These are calculated values, not measured ones: density, density of states near the Fermi level and volume per atom for 7 crystals that contain titanium, computed with PW91 using Quantum ESPRESSO. The mean atomic mass follows from the formula alone and was not computed.

| crystal | structure | density (g/cm³) | DOS within 0.2 eV of the Fermi level (states/eV per atom) | volume per atom (Å³) | mean atomic mass (u) |
|---|---|---|---|---|---|
| TiTaW2 | P4/mmm | 14.96 | 1.2 | 16.553 | 149.1 |
| TiWC | R3m | 10.56 | 0.7 | 12.770 | 81.2 |
| TiTaSi2 | Pmmm | 7.72 | 0.5 | 15.330 | 71.2 |
| TiNb2N3 | P-3m1 | 7.34 | 0.4 | 10.400 | 45.9 |
| Ti2GaC | P6_3/mmc | 5.35 | 0.3 | 13.774 | 44.4 |
| HfTi2CN2 | P-3m1 | 8.20 | 0.3 | 10.607 | 52.4 |
| Ti4C3N | Pm-3m | 5.01 | 0.2 | 10.000 | 30.2 |

There is a tendency for the volume per atom to be larger where the density of states near the Fermi level is higher. An exception to this is TiNb2N3 compared with Ti2GaC. Its density of states near the Fermi level is higher (0.4 states/eV per atom against 0.3 states/eV per atom), and still its volume per atom (10.400 Å³) is smaller than that of Ti2GaC (13.774 Å³). The volume per atom ranges from 10.000 Å³ for Ti4C3N up to 16.553 Å³ for TiTaW2.